Calculated net spin moment per atom, mean nearest-neighbour distance and electron affinity of single layers that contain bromine

For 14 single layers that contain bromine we compute the net spin moment per atom, mean nearest-neighbour distance and electron affinity with PBE in VASP. The table gives the values.

\begin{tabular}{lrrr}
\hline
crystal & net moment per atom (μB) & mean nearest-neighbour distance (Å) & electron affinity (eV) \\
\hline
MnCu2Br6 & 0.3 & 2.373 & 5.907 \\
MnBr2 & 1.7 & 2.704 & 4.450 \\
VIBrO & 0.2 & 2.155 & 5.015 \\
Cu2ReBr6 & 0.3 & 2.395 & 5.134 \\
VBiBr6 & 0.2 & 2.602 & 5.722 \\
GdLuBr6 & 0.9 & 2.770 & 5.202 \\
CoNiBr4 & 0.8 & 2.558 & 5.690 \\
CrBr3 & 0.8 & 2.519 & 4.760 \\
NiBr2 & 0.7 & 2.551 & 5.224 \\
CrAlBr6 & 0.4 & 2.520 & 4.794 \\
LaGdBr6 & 0.9 & 2.863 & 5.198 \\
GdYBr6 & 0.9 & 2.819 & 5.207 \\
CrFeBr6 & 0.3 & 2.514 & 5.973 \\
CrGaBr6 & 0.4 & 2.524 & 4.899 \\
\hline
\end{tabular}

The mean nearest-neighbour distance and the net spin moment per atom tend to move together: where the mean nearest-neighbour distance is larger, the net spin moment per atom is usually larger too. A case that does not fit is the comparison of VBiBr6 (mean nearest-neighbour distance 2.602 Å, net spin moment per atom 0.2 μB) with CrBr3 (mean nearest-neighbour distance 2.519 Å, net spin moment per atom 0.8 μB), where the larger mean nearest-neighbour distance is accompanied by a smaller net spin moment per atom. The mean nearest-neighbour distance is largest for LaGdBr6, at 2.863 Å, and smallest for VIBrO, at 2.155 Å.